The following table holds 10 sulfur-doped crystals that contain oxygen together with their substitution energy and maximum gap near the Fermi level, all calculated by me with PBEsol in VASP 6.6.1.

```
crystal     crystal structure                     defect  substitution energy (eV)  max. gap near the Fermi level (eV)
BaScIO2                  Cmcm  S-doped, cell of 30 atoms                     2.612                                2.38
Zr3GeO8                 I-42m  S-doped, cell of 24 atoms                     4.811                                2.59
ZnGeO3                   Pnma  S-doped, cell of 40 atoms                     3.639                                1.45
Ca2SiO4                I4/mmm  S-doped, cell of 35 atoms                     6.231                                3.72
TiBi2O5                Cmc2_1  S-doped, cell of 32 atoms                     2.704                                2.48
KZn2BBr2O3                R32  S-doped, cell of 36 atoms                     2.889                                3.41
LuVO4                I4_1/amd  S-doped, cell of 36 atoms                     3.984                                2.16
SiO2                       P1  S-doped, cell of 60 atoms                     3.746                                4.87
SrTiO3       cubic perovskite  S-doped, cell of 40 atoms                     4.721                                1.33
Y2Si2O7                P2_1/m  S-doped, cell of 44 atoms                     3.775                                4.70
```

The maximum gap near the Fermi level is largest for S-doped SiO2, with 4.87 eV, and smallest for S-doped SrTiO3, with 1.33 eV. In this table I find no clear relation between the maximum gap near the Fermi level and the substitution energy. For these neutral defects, the energies assume that atoms are exchanged with the pure elements.